### Calculated volume per atom, Young's modulus and bulk modulus of crystals that contain niobium

Calculations with PET-MAD-S 1.6 in UPET 0.3.1 provided the volume per atom, Young's modulus and bulk modulus of 6 crystals that contain niobium, which are listed in the table below.

| crystal | structure | volume per atom (Å³) | Young's modulus (GPa) | bulk modulus (GPa) |
|---|---|---|---|---|
| TaNb3Ge2Se2 | C2 | 17.58 | 228.5 | 158.0 |
| TaNbAsP | Pm | 16.65 | 249.0 | 163.8 |
| Ta2Nb5VN8 | P3m1 | 12.72 | 112.6 | 225.9 |
| ZrTa2Nb3N6 | Cm | 10.86 | 433.2 | 242.7 |
| NbV2C3 | Immm | 9.84 | 363.0 | 248.7 |
| Ta2Nb3N5 | Cm | 10.85 | 509.5 | 280.1 |

- Crystals with a higher Young's modulus tend to have a higher bulk modulus as well.
- One counterexample is TaNb3Ge2Se2, whose Young's modulus of 228.5 GPa is higher than that of Ta2Nb5VN8 (112.6 GPa). Its bulk modulus of 158.0 GPa is nevertheless lower than the 225.9 GPa found for Ta2Nb5VN8.
- The highest Young's modulus in the table belongs to Ta2Nb3N5 (509.5 GPa), the lowest to Ta2Nb5VN8 (112.6 GPa).